Calculated elastic constant C33 and volume per atom of crystals of space group P4/mmm

Table 1 lists the elastic constant C33 and volume per atom of 14 crystals of space group P4/mmm, calculated at the MACE-MPA-0 level with MACE. The mean atomic mass is not a calculated quantity but follows directly from the chemical formula.

```
crystal     C33 (GPa)  mean atomic mass (u)  volume per atom (Å³)
Ge4Te3Se       143.90                 94.04                 25.97
K2WCl2F4        58.58                 45.44                 21.76
Cs2LaTa2O8      69.87                 68.82                 17.99
BaTaPO2        245.17                 76.25                 17.62
RuPbSO2         83.74                 74.47                 16.02
Ba2TaAsO6      148.09                 62.65                 14.64
Ti5Ni3         144.76                 51.93                 14.48
Ca2CuSbO4      110.51                 41.18                 14.15
NaLaSn2O6      270.17                 49.53                 13.59
K3Ta2NbO9      363.53                 47.74                 13.18
NbRu2PbO6      300.88                 59.82                 12.12
CoWSi2         435.56                 74.74                 12.10
MnFe4Co3       235.34                 56.89                 11.59
BaHfAl2O6      298.30                 46.58                 10.84
```

- Among the crystals listed, the highest elastic constant C33 is found for CoWSi2, at 435.56 GPa, while K2WCl2F4 has the lowest, at 58.58 GPa.
- With few exceptions, the elastic constant C33 is lower where the volume per atom is larger.
- One departure from this trend involves BaTaPO2 and Ca2CuSbO4: although the volume per atom of BaTaPO2 is larger (17.62 Å³ versus 14.15 Å³), its elastic constant C33, 245.17 GPa, is higher than that of Ca2CuSbO4, 110.51 GPa.